**Computed density, shear modulus, transverse speed of sound and static permittivity, crystals that contain nitrogen**

VASP was used with PBEsol to calculate the density, shear modulus, transverse speed of sound and static permittivity of the 6 crystals that contain nitrogen tabulated below.

```
crystal          density (g/cm³)  shear modulus (GPa)  transverse speed of sound (km/s)  static relative permittivity
LiCSN (R3m)                  1.3                  4.8                               1.9                           4.1
Na3PN2O6 (Imm2)              2.2                 10.4                               2.2                           6.5
Sc2C3N6 (C2/m)               3.0                 57.4                               4.4                          15.0
Mg4TiN4 (P-43m)              3.0                 79.3                               5.1                          14.6
MgSiN2 (I-42d)               3.1                 96.6                               5.5                           9.0
AlGaB2N4 (R3m)               4.3                136.3                               5.6                          10.3
```

On the whole, density and shear modulus rise together: where the density is higher, the shear modulus tends to be higher as well.